**Point defects in crystals that contain silicon: distance to the site's neighbours and change in volume per atom**

We calculated distance to the site's neighbours and change in volume per atom for 10 point defects in crystals that contain silicon. The runs used PBEsol in GPAW. Results are in the table.

| crystal | crystal structure | defect | mean distance to neighbours (Å) | change in volume (%) |
|---|---|---|---|---|
| Pd3Pt3Si2Ge | Amm2 | 16.7% Cd | 2.82 | 1.782 |
| Mo5Si3 | I4/mcm | 16.7% In | 2.67 | 4.225 |
| SiGe2Pb | P-4m2 | As-doped, cell of 32 atoms | 2.62 | 0.487 |
| Si7Ge5 | R3 | Sb-doped, cell of 24 atoms | 2.60 | 2.063 |
| SiGeSn2 | R3m | In-doped, cell of 28 atoms | 2.59 | -0.706 |
| Si4Ge7Sn | P3m1 | Al-doped, cell of 36 atoms | 2.54 | 0.257 |
| Si3Ge8Sn5 | Pm | 12.5% P | 2.51 | -0.824 |
| SiGe3Sn4 | P3m1 | Ag-doped, cell of 32 atoms | 2.48 | -1.329 |
| Pd6SiGe2 | P-6 | 25% Ga | 2.45 | 0.058 |
| SiGe3 | P3m1 | B-doped, cell of 32 atoms | 2.15 | -2.676 |

The change in volume per atom of Mo5Si3 with 16.7% In is the largest in the set (4.225 %). The change in volume per atom of B-doped SiGe3 is the smallest (-2.676 %). The trend is positive. Crystals whose change in volume per atom is larger usually show a larger distance to the site's neighbours. Compare Pd6SiGe2 with 25% Ga and Si3Ge8Sn5 with 12.5% P. Change in volume per atom: 0.058 % and -0.824 %. Distance to the site's neighbours: 2.45 Å and 2.51 Å. So Pd6SiGe2 with 25% Ga has the larger change in volume per atom but the smaller distance to the site's neighbours.